Results for crystals that contain boron: effective hole mass and minimum direct gap

This table covers 15 crystals that contain boron. The effective hole mass and minimum direct gap shown for each were computed with mBJ, and the runs were done in VASP. Before these calculations, all structures had been relaxed with PBE.

```
crystal,hole mass (mₑ),minimum direct gap (eV)
RbBe2BO3F2 (R32),3.64,9.789
BN (wurtzite),0.71,9.603
RbMg2BO3F2 (R32),4.93,8.633
RbZn2BO3F2 (R32),2.70,6.812
RbCd2BO3F2 (R32),2.87,6.073
AlB2N3 (Imm2),0.80,4.736
LaBO3 (P2_1/m),1.71,4.332
YGa2BN4 (Pm),1.24,3.087
Al2InBN4 (Pm),0.82,2.877
B2TeS2 (I4_1md),0.98,2.530
Al6GaBP8 (P-42m),0.40,2.200
Al6GaBAs8 (P-42m),0.28,1.792
LiBS2 (R3m),0.94,1.736
GaInBN3 (P3m1),0.58,1.559
AlBP2 (Pm),0.42,1.429
```

Of all the crystals listed, RbBe2BO3F2 has the largest minimum direct gap (9.789 eV) and AlBP2 the smallest (1.429 eV). On the whole, a larger effective hole mass goes with a larger minimum direct gap, but not in every case. The trend does not hold for LaBO3 and BN. With 1.71 mₑ against 0.71 mₑ, LaBO3 has the larger effective hole mass, and still its minimum direct gap, at 4.332 eV, is smaller than that of BN, at 9.603 eV. Comparing B2TeS2 with AlB2N3 gives a further exception. The effective hole mass is larger for B2TeS2 (0.98 mₑ against 0.80 mₑ), but the minimum direct gap of B2TeS2 is smaller (2.530 eV against 4.736 eV). Taking only the 4 crystals that contain fluorine, the mean minimum direct gap is 7.827 eV. The remaining crystals average 3.262 eV.

Whether all of these crystals can actually be made is not something these calculations tell us. Some exist only on paper.